Here we have calculated the maximum zone-centre phonon frequency without LO shift, formation energy and density for 13 crystals that contain calcium, using PET-OMat-S as the method and UPET as the program, and collected the results in a table. One column needs no calculation at all: the mean atomic mass comes straight from the formula of each crystal.

```
crystal	structure	mean atomic mass (u)	max. phonon at Γ, no LO shift (cm⁻¹)	formation energy (eV/atom)	density (g/cm³)
CaMgAsBr	Pmm2	54.8	330	-1.08	2.728
CaIn2	cubic Laves	89.9	171	-0.38	5.316
CaAl2Si2	P4mm	30.0	383	-0.14	2.083
CaMnPb	P4/nmm	100.7	182	-0.11	6.378
Ca2ZrMnBi4	P-4m2	132.8	179	-0.35	7.705
CaSi	Cmcm	34.1	377	-0.54	2.379
CaZrSi2Pb2	Imm2	100.3	352	-0.05	6.471
CaZrGa2Si2	Imm2	54.5	415	-0.36	4.722
CaCoNiAs2	I-4m2	61.5	246	-0.61	6.148
CaLiAlSb2	Pmmm	63.5	339	-0.11	3.138
SrCaMg4Sb4	P2/m	71.2	255	-0.72	3.961
CaGaCuP2	I-4m2	47.1	289	-0.50	4.276
Ca2AgAuP2	P-6m2	74.5	258	-0.82	5.829
```

In most cases, the crystal with the higher mean atomic mass of a pair is also the one whose maximum zone-centre phonon frequency without LO shift is lower, so one property tends to fall as the other rises. We should not expect the rule to hold for every pair. For CaZrSi2Pb2 and CaCoNiAs2, the mean atomic mass values are 100.3 u and 61.5 u, so CaZrSi2Pb2 has the higher one, but the maximum zone-centre phonon frequency without LO shift values are 352 cm⁻¹ and 246 cm⁻¹, and the maximum zone-centre phonon frequency without LO shift of CaZrSi2Pb2 is higher.

If we sort the table by maximum zone-centre phonon frequency without LO shift, CaZrGa2Si2 comes out on top with 415 cm⁻¹, and CaIn2 sits at the bottom with 171 cm⁻¹. Averaged over the 4 crystals that contain silicon, the maximum zone-centre phonon frequency without LO shift is 382 cm⁻¹. For all the other crystals, the average is 250 cm⁻¹. Looking only at the mean atomic mass, we could hardly tell CaMnPb (100.7 u) from CaZrSi2Pb2 (100.3 u). Their maximum zone-centre phonon frequency without LO shift, on the other hand, is clearly different, with 182 cm⁻¹ and 352 cm⁻¹.